Films that contain phosphorus: ionisation energy and minimum direct gap

Listed are 7 films that contain phosphorus with their ionisation energy and minimum direct gap, as calculated with HSE06 in Quantum ESPRESSO. The underlying structures come from a prior relaxation with r2SCAN.

\begin{tabular}{lrrrr}
\hline
crystal & crystal structure & film & ionisation energy (eV) & minimum direct gap (eV) \\
\hline
AlP(10-10) & wurtzite & 16.7 Å & 6.15 & 2.719 \\
BP(110) & zinc blende & 11.2 Å & 6.08 & 1.962 \\
B6P(0001) & R-3m & 7.9 Å & 6.04 & 2.160 \\
Al2PN(11-20) & P3m1 & 6.9 Å & 5.76 & 2.418 \\
B2PN(11-20) & R3m & 8.7 Å & 5.36 & 2.018 \\
CaZn2P2(11-20) & P-3m1 & 6.0 Å & 4.63 & 1.585 \\
Sr3P4(010) & Fdd2 & 12.9 Å & 3.60 & 1.577 \\
\hline
\end{tabular}

Crystals with a higher ionisation energy mostly have a larger minimum direct gap. One exception is BP(110) compared with Al2PN(11-20): its ionisation energy is higher (6.08 eV against 5.76 eV), but its minimum direct gap is smaller (1.962 eV against 2.418 eV). The mean ionisation energy is 5.83 eV for the 3 crystals that contain boron and 5.04 eV for the remainder. With almost equal ionisation energy, 6.15 eV for AlP(10-10) and 6.08 eV for BP(110), the two differ clearly in minimum direct gap: 2.719 eV against 1.962 eV.